The following table holds results for 12 crystals of two elements, namely their Fermi velocity and volume per atom. These were computed with LAK in VASP. The mean atomic mass follows from the formula of each crystal, so it is known before any calculation is run.

| crystal | mean Fermi velocity (×10⁵ m/s) | volume per atom (Å³) | mean atomic mass (u) |
|---|---|---|---|
| GaPt3 (Cu3Au type) | 3.559 | 15.5 | 164 |
| YSi2 (P6/mmm) | 7.590 | 19.2 | 48 |
| VH (rock salt) | 2.663 | 7.8 | 26 |
| ScB2 (P6/mmm) | 6.392 | 10.2 | 22 |
| V3Ga (Cmmm) | 3.222 | 14.2 | 56 |
| ZrP (rock salt) | 8.144 | 19.0 | 61 |
| SiC (Pmma) | 8.481 | 10.6 | 20 |
| Ga2Au (antifluorite) | 11.397 | 20.0 | 112 |
| TaAl3 (Cmmm) | 5.973 | 16.4 | 65 |
| ZrSi (Cmmm) | 5.043 | 18.7 | 60 |
| VAl (WC type) | 3.871 | 14.6 | 39 |
| ZrHf (WC type) | 4.193 | 24.1 | 135 |

The largest volume per atom in the table belongs to ZrHf (24.1 Å³), and the smallest to VH (7.8 Å³). As a general tendency, the mean atomic mass and the volume per atom rise together: crystals whose mean atomic mass is higher usually have a larger volume per atom.

One exception is GaPt3 compared with YSi2: its mean atomic mass is higher, 164 u against 48 u, but its volume per atom of 15.5 Å³ is smaller than the 19.2 Å³ of YSi2. The comparison of VH with SiC gives a further exception. Although VH reaches a higher mean atomic mass of 26 u, compared with 20 u for SiC, its volume per atom (7.8 Å³) is smaller than that of SiC (10.6 Å³). If only the 3 crystals that contain zirconium are considered, the mean volume per atom is 20.6 Å³. The remaining crystals give a mean of 14.3 Å³.